This table brings together the density, band gap and lattice parameter a of 6 crystals of space group F-43m that contain bromine. The numbers come from calculations with PBEsol in GPAW. The mean atomic mass in the table is not a calculated result but follows directly from each formula.

| crystal | density (g/cm³) | mean atomic mass (u) | band gap (eV) | a (Å) |
|---|---|---|---|---|
| Cs8BrN2Cl | 2.6 | 100.55 | 0.000 | 14.5159 |
| CsRbInAgBr6 | 4.7 | 92.05 | 0.000 | 10.8900 |
| CsRbSnBr6 | 4.4 | 90.72 | 1.202 | 10.7180 |
| CsRbPdBr6 | 4.7 | 89.36 | 0.498 | 10.4496 |
| NbSeBr | 6.1 | 83.93 | 0.000 | 10.3023 |
| CsNaGeBr6 | 3.7 | 78.66 | 0.193 | 10.8350 |

On the whole, the lattice parameter a and the density run against each other: where the lattice parameter a is larger, the density tends to be lower. Compare CsRbInAgBr6 with CsRbSnBr6: the lattice parameter a is larger for CsRbInAgBr6 (10.8900 Å against 10.7180 Å), while the density is higher (4.7 g/cm³ against 4.4 g/cm³). Among these crystals, Cs8BrN2Cl has the largest lattice parameter a, at 14.5159 Å, while NbSeBr has the smallest lattice parameter a, at 10.3023 Å.